Listed below are 6 crystals of space group R3 that contain oxygen together with their lattice parameter c, elastic constant C12 and transverse speed of sound. All values were calculated with LDA using CP2K.

| crystal | c (Å) | C12 (GPa) | transverse speed of sound (km/s) |
|---|---|---|---|
| CdBiO3 | 14.581 | 129 | 2.1 |
| Cd2BiSbO6 | 14.318 | 138 | 2.2 |
| Al3BiO6 | 13.289 | 146 | 3.9 |
| Mg2TiSiO6 | 13.458 | 161 | 5.2 |
| Al3GaO6 | 12.998 | 166 | 5.5 |
| ScGaIn2O6 | 14.106 | 176 | 3.4 |

In general, the transverse speed of sound is lower where the lattice parameter c is larger. This does not hold for every pair. Mg2TiSiO6 has a larger lattice parameter c than Al3BiO6 (13.458 Å against 13.289 Å), but a higher transverse speed of sound (5.2 km/s against 3.9 km/s). A mean lattice parameter c of 14.063 Å is found for the 3 crystals that contain bismuth, compared with 13.521 Å for the rest.